**Computed outward shift of the neighbours and maximum shift of a host atom for point defects in crystals that contain oxygen**

Using the unnamed code, PBE calculations were carried out for 12 point defects in crystals that contain oxygen. The table holds their calculated outward shift of the neighbours and maximum shift of a host atom.

\begin{tabular}{lrrrr}
\hline
crystal & crystal structure & defect & mean outward shift of neighbours (Å) & max. shift of a host atom (Å) \\
\hline
PbO & – & Pb vacancy, sheet, cell of 35 atoms & 0.3 & 0.361 \\
Ti2VWO8 & Cmm2 & O vacancy (site 1 of 4), cell of 23 atoms & 0.3 & 0.395 \\
TiO2 & C2/m & Ti vacancy (5-fold site), cell of 35 atoms & 0.3 & 1.229 \\
MgZnO2 & P-4m2 & Zn vacancy, cell of 31 atoms & 0.3 & 0.257 \\
IrWO4 & I4\_1md & W vacancy, cell of 23 atoms & 0.2 & 0.384 \\
BaSrRu2O6 & Imm2 & Ru vacancy, cell of 29 atoms & 0.2 & 0.299 \\
KTaO3 & cubic perovskite & Ta vacancy, cell of 39 atoms & 0.1 & 0.132 \\
BaTiO3 & Cmm2 & Ba vacancy, +2.4\% biaxial strain in the (110) plane, cell of 29 atoms & 0.0 & 0.103 \\
ZrHf3O8 & Amm2 & O vacancy (site 3 of 6), cell of 23 atoms & -0.1 & 0.084 \\
Ba3BAsO3 & P6\_3/mmc & B-on-As antisite, cell of 32 atoms & -0.1 & 0.154 \\
SiGeO4 & P2\_1/c & Si-on-Ge antisite, cell of 36 atoms & -0.1 & 0.090 \\
Ba2PdO3 & Immm & O vacancy (next to 2 Pd), cell of 29 atoms & -0.2 & 0.187 \\
\hline
\end{tabular}

Crystals with a larger maximum shift of a host atom mostly had a larger outward shift of the neighbours as well. An exception appeared between the W vacancy in IrWO4 and the Zn vacancy in MgZnO2. The maximum shift of a host atom was 0.384 Å for the W vacancy in IrWO4 and 0.257 Å for the Zn vacancy in MgZnO2, but the outward shift of the neighbours was 0.2 Å and 0.3 Å, so the outward shift of the neighbours of the W vacancy in IrWO4 was smaller. The mean maximum shift of a host atom was 0.576 Å for the 3 crystals that contain titanium and 0.216 Å for all other entries. The largest maximum shift of a host atom in the table belonged to the Ti vacancy in TiO2 (1.229 Å), the smallest to the O vacancy in ZrHf3O8 (0.084 Å).